# Calculated values of band gaps for crystals of three elements

We calculate the band gaps of 12 crystals of three elements with LDA in PySCF 2.15.1, and the table below gives the results. All structures have already been relaxed with rev-vdW-DF2, and we use them as they are. We take the mean atomic mass from the formula, not from the calculations.

```
crystal    structure  band gap (eV)  mean atomic mass (u)
Re2Te3Se        P3m1           0.00                139.03
NbWS4             Cm           0.00                 67.50
NbBiCl          P3m1           0.00                112.45
CdSnS2          P4mm           0.00                 73.81
CdSnSe2         P4mm           0.00                 97.27
PbSnS2          P4mm           0.32                 97.51
Sn2SeS        Pmc2_1           0.53                 87.11
Al2PCl          P3m1           0.54                 30.10
CdSnO2          P4mm           0.56                 65.78
MoTeSe         P-6m2           0.61                100.84
Sc2Ge2Se5      P-3m1           0.71                 70.00
Tl2ICl          Amm2           1.39                142.78
```

In this table, mean atomic mass and band gap show no clear relation.